Table of density of states near the Fermi level and density for crystals of space group P6_3/mmc that contain germanium

The table below contains 9 crystals of space group P6_3/mmc that contain germanium, together with their density of states near the Fermi level and density as calculated in VASP 6.6.1 with r2SCAN.

\begin{tabular}{lrr}
\hline
crystal & DOS within 0.2 eV of the Fermi level (states/eV per atom) & density (g/cm³) \\
\hline
Ti2GeC & 0.40 & 5.62 \\
YCdGe & 0.46 & 6.83 \\
YMgGe & 0.46 & 4.78 \\
NiIrGe & 0.52 & 13.39 \\
Mo3Ge & 0.58 & 9.79 \\
Ni2Ge & 0.59 & 9.13 \\
CrGe & 0.65 & 5.38 \\
NiSiGe & 0.75 & 6.34 \\
V3Ge & 0.82 & 6.91 \\
\hline
\end{tabular}

The highest density of states near the Fermi level in the table belongs to V3Ge, at 0.82 states/eV per atom, and the lowest to Ti2GeC, at 0.40 states/eV per atom. No clear connection between the density of states near the Fermi level and the density can be seen among these crystals.